For 8 crystals that contain cobalt, the table gives mean nearest-neighbour distance and density. The values come from PBEsol+U calculations run in SIESTA 5.4.2. Only the mean atomic mass is not calculated. It is fixed by the formula.

| crystal | structure | mean atomic mass (u) | mean nearest-neighbour distance (Å) | density (g/cm³) |
|---|---|---|---|---|
| Li6CoO4 | P4_2/nmc | 15 | 1.935 | 2.7 |
| CoSO4 | Cmcm | 26 | 1.589 | 3.9 |
| NaCoF4 | Cmmm | 26 | 1.956 | 3.4 |
| NaCoO2 | R-3m | 28 | 2.031 | 5.1 |
| CaCo2O4 | spinel | 32 | 1.968 | 5.0 |
| CoF2 | P4_2/mnm | 32 | 2.015 | 4.6 |
| CaCo2S4 | spinel | 41 | 2.351 | 3.7 |
| CaCo2Se4 | spinel | 68 | 2.493 | 5.2 |

Of all entries, CaCo2Se4 has the largest mean nearest-neighbour distance (2.493 Å) and CoSO4 the smallest (1.589 Å). As a rule, the entries with a larger mean nearest-neighbour distance are also those with a higher mean atomic mass. NaCoO2 and CaCo2O4 go against this: NaCoO2 has the larger mean nearest-neighbour distance of the two (2.031 Å against 1.968 Å), yet its mean atomic mass is lower, 28 u against 32 u. The series CaCo2O4 1.968 Å, CaCo2S4 2.351 Å, CaCo2Se4 2.493 Å replaces one element by the next one down its group. The mean nearest-neighbour distance grows at each step.